### Results for crystals of space group I-4 that contain selenium: minimum direct gaps

This table contains calculated values of minimum direct gaps for 6 crystals of space group I-4 that contain selenium. The calculations used LDA and were carried out in GPAW. Atomic positions and cell parameters were taken from a preceding PBEsol relaxation. The mean atomic mass follows from the chemical formula and is therefore not an output of the calculations.

```
crystal   minimum direct gap (eV)  mean atomic mass (u)
Ga2HgSe4                    0.862                    94
Zn5Te4Se                    1.061                    92
HgAl2Se4                    1.404                    81
Mg5Te4Se                    2.183                    71
LiSiBSe4                    2.877                    52
BeSeO4                      4.417                    25
```

The largest value of minimum direct gap is found for BeSeO4, the smallest for Ga2HgSe4. The two values are 4.417 eV and 0.862 eV. The order by mean atomic mass is the exact reverse of the order by minimum direct gap for all entries.